Table of density, minimum optical phonon frequency and band gap for crystals that contain hafnium

This table holds 6 crystals that contain hafnium. For each one it gives the density, minimum optical phonon frequency and band gap, as calculated with revPBE in SIESTA 5.4.2.

| crystal | density (g/cm³) | min. optical phonon at Γ (cm⁻¹) | band gap (eV) |
|---|---|---|---|
| Zr2HfO6 (C2) | 3.30 | 19.1 | 4.783 |
| Hf3NbO8 (I-42m) | 9.11 | -44.9 | 0.000 |
| HfTaC2 (P4/mmm) | 13.32 | 153.7 | 0.000 |
| HfGeO4 (Cmmm) | 7.49 | 123.5 | 1.221 |
| HfTa2 (cubic Laves) | 14.64 | -25.7 | 0.000 |
| SrHfP2 (R-3m) | 5.87 | 95.6 | 0.000 |

- The density is highest for HfTa2 (14.64 g/cm³) and lowest for Zr2HfO6 (3.30 g/cm³).
- In most cases, a crystal with a higher density has a smaller band gap. This is a tendency, not a law.
- Among the departures from this tendency is HfGeO4. Its density of 7.49 g/cm³ exceeds the 5.87 g/cm³ of SrHfP2, whereas its band gap (1.221 eV) is larger than the 0.000 eV found for SrHfP2.
- The mean density is 6.63 g/cm³ for the 3 crystals that contain oxygen, and 11.28 g/cm³ for the rest.

Measured band gaps are usually larger than those from revPBE. A negative value in this table marks an imaginary phonon frequency. An imaginary frequency means that the structure is not stable in this form.